The 20 crystals of three elements below are listed with their volume per atom, maximum zone-centre phonon frequency without LO shift and minimum optical phonon frequency, computed by SevenNet-l3i5 in SevenNet 0.13.0.

```
crystal                   volume per atom (Å³)  max. phonon at Γ, no LO shift (cm⁻¹)  min. optical phonon at Γ (cm⁻¹)
Ti3CO8 (P3m1)                             20.2                                1179.8                             -164
Nb3VO8 (Pmmm)                             12.0                                 580.1                              -90
YAlO3 (cubic perovskite)                  10.3                                 726.0                              -88
ReW3O12 (P4/mmm)                          14.2                                 976.3                              -43
ScGa3N4 (Pm-3m)                           10.4                                 544.8                              -32
Hf3Zn2Au (P-3m1)                          18.9                                 150.9                              -25
MgZn2Se3 (P3m1)                           24.8                                 305.7                               25
Ta6AuPd (Pm-3)                            17.9                                 199.0                               31
Co3PdPt2 (P4/mmm)                         13.5                                 267.1                               60
CoIrSi2 (P2_1)                            12.3                                 365.2                               63
CrW3B8 (P3m1)                              9.0                                 783.9                               64
NiPd2Si6 (Immm)                           15.2                                 336.2                               66
CsNbO3 (P4mm)                             18.9                                 847.7                               75
Al2Co9Ge (P-3m1)                          11.4                                 298.8                               81
TaW3Si8 (Pmmm)                            13.9                                 463.7                              104
Hf7NbC4 (R3m)                             16.5                                 638.5                              104
Si2CO6 (C2)                               10.8                                1149.3                              122
Ti7NbN8 (C2/m)                             9.8                                 585.1                              132
ZrTaC (P3m1)                              15.6                                 574.9                              137
Li2GaRh (F-43m)                           13.6                                 423.3                              161
```

The volume per atom is largest for MgZn2Se3 and smallest for CrW3B8, at 24.8 Å³ and 9.0 Å³ respectively. Sorting by maximum zone-centre phonon frequency without LO shift does not bring the values of volume per atom into any recognizable order.

A negative value in the phonon table stands for an imaginary frequency. The presence of an imaginary frequency means the structure is not stable as given.